The table below lists the maximum atomic spin moment and gap between filled and empty levels of 11 hydrogen interstitials, calculated with PBE in VASP 6.6.1.

\begin{tabular}{lrrrr}
\hline
crystal & crystal structure & defect & max. spin moment of an atom (μB) & gap between filled and empty levels (eV) \\
\hline
NaFeF3 & Cmcm & H interstitial, cell of 31 atoms & 3.62 & 0.00 \\
NaLiCr2O4 & P-1 & H interstitial, cell of 33 atoms & 3.21 & 0.07 \\
CaWO4 & I4\_1/a & H interstitial, cell of 25 atoms & 0.71 & 0.46 \\
SiO2 & P4\_12\_12 & H interstitial, cell of 25 atoms & 0.38 & 3.83 \\
Ba2ScTaO6 & P4/mmm & H interstitial, cell of 31 atoms & 0.33 & 0.64 \\
TiO2 & P3\_121 & H interstitial, cell of 28 atoms & 0.22 & 0.00 \\
CaS & I4/mmm & H interstitial, −1.5\% biaxial strain in the (001) plane, cell of 33 atoms & 0.21 & 0.56 \\
FeSi & P2\_13 & H interstitial, cell of 33 atoms & 0.19 & 0.00 \\
LiYNCl & R3m & H interstitial, cell of 29 atoms & 0.16 & 0.37 \\
Li6ZnO4 & P4\_2/nmc & H interstitial, cell of 45 atoms & 0.15 & 0.18 \\
LaYO3 & Cm & H interstitial, cell of 31 atoms & 0.08 & 0.24 \\
\hline
\end{tabular}

Of the crystals in the table, the H interstitial in NaFeF3 has the largest maximum atomic spin moment (3.62 μB) and the H interstitial in LaYO3 the smallest (0.08 μB). For these crystals, knowing the maximum atomic spin moment gives little indication of the gap between filled and empty levels.